For 11 crystals that contain tin I give here the heat capacity at 300 K, density and Young's modulus. The values come from my own calculations with PBEsol, run in Quantum ESPRESSO 7.5.

```
crystal             isobaric heat capacity at 300 K (J/(K·mol of atoms))  density (g/cm³)  Young's modulus (GPa)
YSn3 (Cu3Au type)                                                  25.79            7.402                     58
MgAgPdSn (F-43m)                                                   25.40            8.508                     74
SiSn2 (I4_1/amd)                                                   24.90            6.428                     92
Pd3Sn (Cu3Au type)                                                 24.69           11.570                    181
Nb6SnSb (Pm-3)                                                     24.53            9.170                    179
GeSn (zinc blende)                                                 23.81            5.573                     78
SiSn (zinc blende)                                                 22.45            4.545                     95
Si7Sn (P-4m2)                                                      20.69            3.036                    133
Sn3PbO8 (Immm)                                                     19.32            7.569                    194
SnC (zinc blende)                                                  18.47            6.812                    217
SnC (wurtzite)                                                     18.44            6.840                    222
```

On the whole, the Young's modulus is lower where the heat capacity at 300 K is higher. The tendency does not hold for Pd3Sn and SiSn: with 24.69 J/(K·mol of atoms) the heat capacity at 300 K of Pd3Sn is higher than the 22.45 J/(K·mol of atoms) of SiSn, while the Young's modulus of Pd3Sn, 181 GPa, is higher than that of SiSn, 95 GPa. With heat capacities at 300 K of 24.90 J/(K·mol of atoms) and 24.69 J/(K·mol of atoms), SiSn2 and Pd3Sn are almost alike in this respect. Their Young's moduli, 92 GPa and 181 GPa, are not.